Table of densities of states near the Fermi level for crystals that contain rhodium

I have now computed densities of states near the Fermi level for 6 crystals that contain rhodium with RPBE, running VASP, and the results are collected in the following table. The crystal structures used here had already been relaxed with PBE before I ran these calculations. Unlike the other columns, the mean atomic mass needs no calculation beyond the formula.

\begin{tabular}{lrrr}
\hline
crystal & structure & mean atomic mass (u) & DOS within 0.2 eV of the Fermi level (states/eV per atom) \\
\hline
Rh5Ir & C2/m & 117.80 & 1.3 \\
CoRh & WC type & 80.92 & 1.1 \\
Cu3Rh & R-3m & 73.39 & 0.7 \\
Co2Rh & CdI2 type & 73.59 & 1.2 \\
RhSi & P2\_1/c & 65.50 & 0.1 \\
Rh6SiGe & P4/mmm & 89.77 & 1.2 \\
\hline
\end{tabular}

I see a general tendency for a higher density of states near the Fermi level to go with a higher mean atomic mass. The trend does not hold for Co2Rh and CoRh. Although the density of states near the Fermi level of Co2Rh is higher (1.2 states/eV per atom compared with 1.1 states/eV per atom), its mean atomic mass of 73.59 u is lower than the 80.92 u of CoRh. Rh5Ir comes out with the highest density of states near the Fermi level in the table, 1.3 states/eV per atom, while the lowest density of states near the Fermi level, 0.1 states/eV per atom, belongs to RhSi.